What follows is a table of 8 crystals of space group I4/mmm, each given with its minimum optical phonon frequency, maximum zone-centre phonon frequency without LO shift and mean nearest-neighbour distance. None of these figures was measured: they come from calculations with MACE-MPA-0+D3(BJ), carried out in MACE.

| crystal | min. optical phonon at Γ (cm⁻¹) | max. phonon at Γ, no LO shift (cm⁻¹) | mean nearest-neighbour distance (Å) |
|---|---|---|---|
| Gd2SO2 | 86 | 530 | 2.4297 |
| Gd2SeO2 | 73 | 512 | 2.4510 |
| La2Hf3Ag2O10 | −110 | 756 | 2.0972 |
| Bi2SeO2 | 55 | 430 | 2.5155 |
| YAlIn2N4 | −329 | 527 | 2.1592 |
| Sr2SiO4 | 146 | 604 | 2.0397 |
| BaO2 | 171 | 929 | 1.8815 |
| Ba4Sb2O | −54 | 183 | 3.0006 |

Where the mean nearest-neighbour distance is larger, the maximum zone-centre phonon frequency without LO shift is generally lower. The trend fails for Gd2SO2 against YAlIn2N4: Gd2SO2 leads in mean nearest-neighbour distance (2.4297 Å against 2.1592 Å), but its maximum zone-centre phonon frequency without LO shift is higher (530 cm⁻¹ against 527 cm⁻¹). The largest mean nearest-neighbour distance in the table belongs to Ba4Sb2O (3.0006 Å), the smallest to BaO2 (1.8815 Å).

Negative numbers in this table of phonon frequencies represent imaginary frequencies. Their appearance tells us that the structure is not stable as it stands.